**Crystals that contain yttrium and their Debye temperature, density, longitudinal speed of sound and Young's modulus**

Calculations with MACE 0.3.16 at the MACE-MPA-0 level furnish the Debye temperature, density, longitudinal speed of sound and Young's modulus of the 14 crystals that contain yttrium collected in the following table. These results do not show that all of the crystals can be made. Some of them have so far been described only on paper.

| crystal | elastic Debye temperature (K) | density (g/cm³) | longitudinal speed of sound (km/s) | Young's modulus (GPa) |
|---|---|---|---|---|
| YTl3 (Cu3Au type) | 157.44 | 10.683 | 2.687 | 57 |
| YCoNi4 (Cmmm) | 417.16 | 7.714 | 5.546 | 180 |
| LaYTa2O8 (C2) | 402.52 | 7.441 | 5.434 | 160 |
| LuYO3 (R3c) | 425.33 | 7.288 | 5.733 | 181 |
| YIn3 (Cu3Au type) | 238.27 | 7.160 | 3.682 | 80 |
| Y3In2N5 (Immm) | 510.40 | 6.675 | 6.444 | 232 |
| YGa3 (Cu3Au type) | 310.46 | 6.298 | 4.304 | 100 |
| YBiO4 (I4_1/amd) | 290.20 | 6.173 | 4.718 | 81 |
| Y2Fe3CoB4 (C222) | 550.46 | 6.054 | 6.588 | 222 |
| LaYSb2 (R-3m) | 240.11 | 6.012 | 4.012 | 81 |
| KYSn2O6 (Fm-3m) | 545.54 | 5.686 | 6.844 | 220 |
| YNbZn2O6 (Cc) | 332.49 | 5.013 | 5.460 | 77 |
| YSc2N3 (Immm) | 770.74 | 4.814 | 8.889 | 345 |
| YScTi2O6 (P2_1/c) | 509.16 | 4.493 | 6.838 | 145 |

In most cases, the crystal with the higher Debye temperature of a given pair is also the one with the higher longitudinal speed of sound. Compare LaYTa2O8 with YNbZn2O6: the Debye temperature is higher for LaYTa2O8 (402.52 K, against 332.49 K), whereas the longitudinal speed of sound is lower (5.434 km/s, against 5.460 km/s). A steady fall in longitudinal speed of sound is seen in the series YGa3 4.304 km/s, YIn3 3.682 km/s, YTl3 2.687 km/s, where only one element changes, moving down its group.